Crystals of space group R3m: mean nearest-neighbour distance and density

We compute the mean nearest-neighbour distance and density of 17 crystals of space group R3m with PBE, using Quantum ESPRESSO, and collect the results in the table. The formula alone fixes the mean atomic mass, so the calculations do not affect it.

\begin{tabular}{lrrr}
\hline
crystal & mean atomic mass (u) & mean nearest-neighbour distance (Å) & density (g/cm³) \\
\hline
AgPtIr3 & 175.92 & 2.72 & 19.2 \\
AgPtRu3 & 121.23 & 2.66 & 13.5 \\
Hg4SnTeSe4 & 136.46 & 2.88 & 8.7 \\
HfTi3NbN5 & 48.50 & 2.16 & 7.8 \\
ZnCdBrN & 67.93 & 2.39 & 6.4 \\
BeCd2Hg2Te5 & 127.30 & 2.75 & 6.2 \\
Cd5Hg3SeS7 & 91.70 & 2.59 & 5.7 \\
MgOsP2 & 69.12 & 2.32 & 5.5 \\
Cd2TeSe & 107.85 & 2.73 & 5.4 \\
YSc2GaN4 & 38.07 & 2.26 & 5.3 \\
MoSiC2 & 37.01 & 1.94 & 5.3 \\
AlBiAsP & 85.46 & 2.57 & 5.1 \\
GaSb3As4 & 91.84 & 2.64 & 4.4 \\
CdZnS2 & 60.48 & 2.41 & 4.4 \\
GeS & 52.34 & 2.55 & 4.1 \\
Al4GeC2 & 29.23 & 2.14 & 3.3 \\
Mg3SiO5 & 20.11 & 1.83 & 3.0 \\
\hline
\end{tabular}

The mean nearest-neighbour distance reaches its maximum for Hg4SnTeSe4 (2.88 Å) and its minimum for Mg3SiO5 (1.83 Å). Where the mean atomic mass is higher, the mean nearest-neighbour distance is usually larger too. One exception involves MgOsP2 and GeS. The mean atomic mass of MgOsP2 is higher (69.12 u against 52.34 u), but its mean nearest-neighbour distance is smaller (2.32 Å against 2.55 Å).